# Table of elastic constant C12 and longitudinal speed of sound for crystals that contain gallium

We calculated the elastic constant C12 and longitudinal speed of sound of 10 crystals that contain gallium with PET-OMat-S in UPET. The results are collected in the table. These calculations do not show whether all of these crystals can be made, and some exist only on paper.

| crystal | structure | C12 (GPa) | longitudinal speed of sound (km/s) |
|---|---|---|---|
| AlGaBi2 | P3m1 | 24.3 | 3.1 |
| NaGa2CuTe4 | I-42m | 29.9 | 3.2 |
| Ga4In4Bi3SbAs4 | R3m | 28.2 | 3.5 |
| GaCu6Sn | P-6m2 | 92.6 | 4.4 |
| ZnCr4Ga | P4/nmm | 26.0 | 4.8 |
| Ga3Fe3Co4Ni2 | P-3m1 | 132.6 | 5.3 |
| Sr4Al3GaSi4H4 | P3m1 | 34.0 | 5.6 |
| TiGaNiRu | P4mm | 138.4 | 5.8 |
| AlGa2AsN2 | P3m1 | 69.4 | 6.0 |
| ScAlGa3InN6 | R3 | 109.5 | 6.9 |

In general, the elastic constant C12 is higher where the longitudinal speed of sound is higher. AlGa2AsN2 does not follow this tendency: its longitudinal speed of sound is higher than that of Ga3Fe3Co4Ni2 (6.0 km/s compared with 5.3 km/s), yet its elastic constant C12 is lower (69.4 GPa compared with 132.6 GPa). Among these crystals, the elastic constant C12 is highest for TiGaNiRu, at 138.4 GPa, and lowest for AlGaBi2, at 24.3 GPa.